Each of the 6 point defects in crystals that contain sulfur in the table has been treated with PBEsol in GPAW 26.7.0, and the substitution energy, change in volume per atom and maximum atomic spin moment given there are the results of these calculations.

```json
[
  {"crystal": "SiGeS4", "crystal structure": "I-4", "defect": "Cl-doped, cell of 30 atoms", "substitution energy (eV)": 0.39, "change in volume (%)": 2.32, "max. spin moment of an atom (μB)": 0.166},
  {"crystal": "TaCu3S4", "crystal structure": "P-43m", "defect": "Ni-doped, cell of 32 atoms", "substitution energy (eV)": 0.47, "change in volume (%)": -0.59, "max. spin moment of an atom (μB)": 0.588},
  {"crystal": "MnS", "crystal structure": "R-3m", "defect": "Sb-doped, cell of 28 atoms", "substitution energy (eV)": 1.72, "change in volume (%)": 2.18, "max. spin moment of an atom (μB)": 3.941},
  {"crystal": "ZnGa2S4", "crystal structure": "I-4", "defect": "Co-doped, cell of 35 atoms", "substitution energy (eV)": 2.36, "change in volume (%)": -0.65, "max. spin moment of an atom (μB)": 2.285},
  {"crystal": "CdS", "crystal structure": "wurtzite", "defect": "Bi-doped, cell of 36 atoms", "substitution energy (eV)": 3.06, "change in volume (%)": 2.18, "max. spin moment of an atom (μB)": 0.193},
  {"crystal": "SiS2", "crystal structure": "I-42d", "defect": "Cu-doped, cell of 24 atoms", "substitution energy (eV)": 3.87, "change in volume (%)": -1.31, "max. spin moment of an atom (μB)": 0.138}
]
```

Within this set, Cl-doped SiGeS4 shows the largest change in volume per atom and Cu-doped SiS2 the smallest. Crystals with a larger change in volume per atom tend to have a lower substitution energy. The tendency is not without exceptions. Thus Bi-doped CdS has a larger change in volume per atom than Ni-doped TaCu3S4 (2.18 % against −0.59 %), yet its substitution energy is higher: 3.06 eV compared with 0.47 eV. Here the defects carry no charge, and the energies assume that atoms are exchanged with the pure elements.